**Computed formation energy and mean nearest-neighbour distance for a set of crystals that contain antimony**

This table summarises the formation energy and mean nearest-neighbour distance of 11 crystals that contain antimony. Each value comes from a PET-OMat-S calculation run in UPET.

| crystal | structure | formation energy (eV/atom) | mean nearest-neighbour distance (Å) |
|---|---|---|---|
| Si3Sb4 | P6_3/m | 0.3851 | 2.66 |
| AlGa2In2Sb5 | R3m | -0.1109 | 2.73 |
| In4Sb3As | R3m | -0.1292 | 2.80 |
| In8Ge2Sb4SeS | Amm2 | -0.1488 | 2.73 |
| Ga4In4Sb5As3 | Pmm2 | -0.1523 | 2.66 |
| GaInSbAs | Pmc2_1 | -0.1644 | 2.62 |
| Zn2SbBr | R-3m | -0.1731 | 2.83 |
| Ga7SbAs6 | I-4m2 | -0.2920 | 2.51 |
| Al4SbAs2P | Pmm2 | -0.3993 | 2.49 |
| BaVSb2 | I4/mmm | -0.4298 | 3.01 |
| YPtSb | half-Heusler | -1.2149 | 2.86 |

Sorting by formation energy does not bring the mean nearest-neighbour distance into any recognisable order. BaVSb2 tops the table for mean nearest-neighbour distance with 3.01 Å, while Al4SbAs2P comes last with 2.49 Å.